## Crystals that contain calcium compared by band gap, volume per atom and effective hole mass

The table lists the band gap, volume per atom and effective hole mass of 13 crystals that contain calcium, all calculated with PBE+D3(BJ) in VASP.

| crystal | structure | band gap (eV) | volume per atom (Å³) | hole mass (mₑ) |
|---|---|---|---|---|
| CaF2 | fluorite | 7.2 | 13.68 | 2.0 |
| Ca3Ga2Cl2O5 | I4/mmm | 2.6 | 14.14 | 1.4 |
| SrCaH4 | P4/nmm | 0.4 | 14.52 | 0.3 |
| CaClF | P3m1 | 4.7 | 20.14 | 2.3 |
| CaMgPCl | R3m | 1.9 | 22.50 | 0.6 |
| CaMgPI | R3m | 1.8 | 25.72 | 0.6 |
| Ca2BrCl3 | P3m1 | 4.9 | 28.51 | 1.4 |
| CaSbSe3 | R-3 | 1.2 | 28.82 | 1.1 |
| CsCaBr3 | P6_3/mmc | 4.2 | 37.01 | 1.5 |
| Ca4PI5 | I4/mmm | 2.0 | 38.55 | 0.8 |
| Ca4AsI5 | I4/mmm | 1.9 | 39.05 | 0.7 |
| Ca4SbI5 | I4/mmm | 1.7 | 40.42 | 0.6 |
| Ca4BiI5 | I4/mmm | 1.7 | 40.83 | 0.5 |

At the top of the effective hole mass range stands CaClF with 2.3 mₑ. At the bottom stands SrCaH4 with 0.3 mₑ. As the band gap grows, the effective hole mass tends to grow with it, though not in every case. An exception appears between CaMgPCl (band gap 1.9 eV, effective hole mass 0.6 mₑ) and CaSbSe3 (band gap 1.2 eV, effective hole mass 1.1 mₑ). The band gap is larger for CaMgPCl, but its effective hole mass is smaller. Each step in Ca4PI5 0.8 mₑ, Ca4AsI5 0.7 mₑ, Ca4SbI5 0.6 mₑ, Ca4BiI5 0.5 mₑ takes one element one period further down its group, and each step lowers the effective hole mass. The mean effective hole mass is 0.6 mₑ for the 5 crystals that contain iodine and 1.3 mₑ for the remaining ones.